**Point defects in crystals that contain oxygen: gap between filled and empty levels and maximum atomic spin moment**

This table contains 10 point defects in crystals that contain oxygen and their gap between filled and empty levels and maximum atomic spin moment, each calculated with HSE06@PBE in GPAW. The geometries used here had been relaxed with PBE.

```
crystal,crystal structure,defect,gap between filled and empty levels (eV),max. spin moment of an atom (μB)
AlGaO3,R32,4.17% N,2.6,0.266
SiO2,I-42d,"close pair of N dopants, cell of 24 atoms",1.1,0.329
ZrO2,P2_1/c,6.25% N,1.9,0.226
WMoPb2O8,I-4,"In-doped, cell of 24 atoms",0.9,0.279
Al2O3,R-3,6.25% Ge,1.2,0.285
YAlO3,R3,16.7% P,0.8,0.266
GeO2,P4_12_12,"Bi-doped, cell of 24 atoms",1.5,0.178
LiTaO3,R3c,"Ta-on-Li antisite, cell of 40 atoms",0.9,0.687
MgZnW2O8,P2,"Cl-doped, cell of 24 atoms",1.7,0.617
GaBO3,R-3c,16.7% N,2.7,0.299
```

The maximum atomic spin moment and the gap between filled and empty levels show no clear relation in this table. The largest maximum atomic spin moment in the table belongs to the Ta-on-Li antisite in LiTaO3, at 0.687 μB. The smallest maximum atomic spin moment belongs to Bi-doped GeO2, at 0.178 μB.